Ionisation energy, electron affinity and minimum direct gap of films that contain gallium from calculation

Using GPAW, we computed the ionisation energy, electron affinity and minimum direct gap of 20 films that contain gallium at the HSE06@PBE level. The results are listed in the table. All calculations were performed on structures that had previously been relaxed with PBE.

| crystal | crystal structure | film | ionisation energy (eV) | electron affinity (eV) | minimum direct gap (eV) |
|---|---|---|---|---|---|
| Al2GaP3(11-20) | P3m1 | 5.8 Å | 6.082 | 4.854 | 1.34 |
| GaIn2N3(100) | Cmc2_1 | 15.6 Å | 5.891 | 4.687 | 1.22 |
| AlGa2Sb3(11-20) | P3m1 | 6.6 Å | 5.002 | 4.410 | 1.02 |
| AlGa2In3N6(10-10) | P31m | 10.1 Å | 6.112 | 4.396 | 1.72 |
| Ga2AsP(100) | C2/m | 13.1 Å | 4.811 | 4.107 | 0.70 |
| AlGa2P3(010) | – | 12 Å, P at the surface | 5.950 | 4.078 | 2.47 |
| Al2GaAs2P(010) | – | 12 Å, P at the surface | 5.655 | 3.952 | 2.17 |
| Al4Ga6Sb5As5(11-20) | – | 9 Å, As at the surface | 5.114 | 3.935 | 1.24 |
| GaN(10-10) | wurtzite | 13.9 Å | 6.532 | 3.868 | 2.68 |
| AlGa2SbP2(010) | – | 12 Å, Sb at the surface | 4.600 | 3.854 | 1.14 |
| Al2GaIn2P5(010) | Cm | 8.0 Å | 5.932 | 3.794 | 2.35 |
| AlGaInP3(010) | Cm | 8.0 Å | 5.916 | 3.760 | 2.32 |
| GaP(10-10) | wurtzite | 13.5 Å | 5.666 | 3.560 | 2.28 |
| Ga4As3P(010) | Cm | 4.0 Å | 5.720 | 3.456 | 2.47 |
| Al3GaAs3P(010) | Cm | 4.0 Å | 6.054 | 3.440 | 2.76 |
| GaInP2(11-20) | R3m | 4.1 Å | 5.963 | 3.354 | 2.75 |
| Ga2SeS2(100) | Imm2 | 3.7 Å | 6.757 | 3.301 | 3.72 |
| AlGaInAs3(010) | Cm | 4.2 Å | 5.725 | 3.269 | 2.46 |
| AlGaO3(0001) | R-3 | 8.9 Å | 7.885 | 2.651 | 5.24 |
| CsGaS2(001) | C2/c | 8.3 Å | 5.999 | 2.389 | 3.61 |

The ionisation energy ranges from 4.600 eV for AlGa2SbP2(010) to 7.885 eV for AlGaO3(0001). For the majority of entries, a crystal whose ionisation energy is higher than that of another also has a larger minimum direct gap.

This trend is not without exceptions. Al2GaP3(11-20) has a higher ionisation energy than Ga4As3P(010) (6.082 eV against 5.720 eV), yet its minimum direct gap is smaller (1.34 eV against 2.47 eV). The same kind of exception also holds for AlGa2In3N6(10-10) and AlGa2P3(010), where the ionisation energy of AlGa2In3N6(10-10) (6.112 eV) is higher than that of AlGa2P3(010) (5.950 eV), although the minimum direct gap of AlGa2In3N6(10-10) (1.72 eV) is smaller than the 2.47 eV of AlGa2P3(010). Averaged over the 3 crystals that contain antimony, the ionisation energy is 4.905 eV, against 6.038 eV for the others. The ionisation energy of Al2GaP3(11-20) (6.082 eV) is close to that of CsGaS2(001) (5.999 eV), while the minimum direct gap of Al2GaP3(11-20) (1.34 eV) departs clearly from that of CsGaS2(001) (3.61 eV).